## Table of lattice parameter b and density for crystals of space group C222 that contain cobalt

The lattice parameter b and density given here for 10 crystals of space group C222 that contain cobalt are calculated values (MACE-MPA-0, MACE). The column of mean atomic masses follows from the formulas and requires no calculation of the crystals.

| crystal | b (Å) | mean atomic mass (u) | density (g/cm³) |
|---|---|---|---|
| CoAuSn8 | 11.586 | 120.6 | 8.3 |
| Y2Fe3CoB4 | 9.569 | 44.8 | 6.1 |
| Ti2TaCo6 | 7.884 | 70.0 | 9.2 |
| Hf2CoPd3Si4 | 10.142 | 84.8 | 9.4 |
| Al8CoCu3 | 8.401 | 38.8 | 4.4 |
| CoNiSn8 | 11.699 | 106.7 | 7.7 |
| Mg4CoNi | 8.976 | 35.8 | 3.4 |
| ZrHfCo2Ni2Si4 | 9.707 | 61.7 | 7.5 |
| Ti3Al4Co3Cu2 | 8.158 | 46.3 | 5.6 |
| Hf2CoNi3Si4 | 9.716 | 70.4 | 8.6 |

With 11.699 Å, the lattice parameter b of CoNiSn8 is the largest in the set. With 7.884 Å, that of Ti2TaCo6 is the smallest. For most pairs of crystals in the table, the one with the higher mean atomic mass also has the larger lattice parameter b. Compared with Y2Fe3CoB4, Ti2TaCo6 has a higher mean atomic mass (70.0 u against 44.8 u) and nevertheless a smaller lattice parameter b (7.884 Å against 9.569 Å). Ti2TaCo6 and Hf2CoNi3Si4 have nearly the same mean atomic mass (70.0 u and 70.4 u) but clearly different values of lattice parameter b (7.884 Å and 9.716 Å).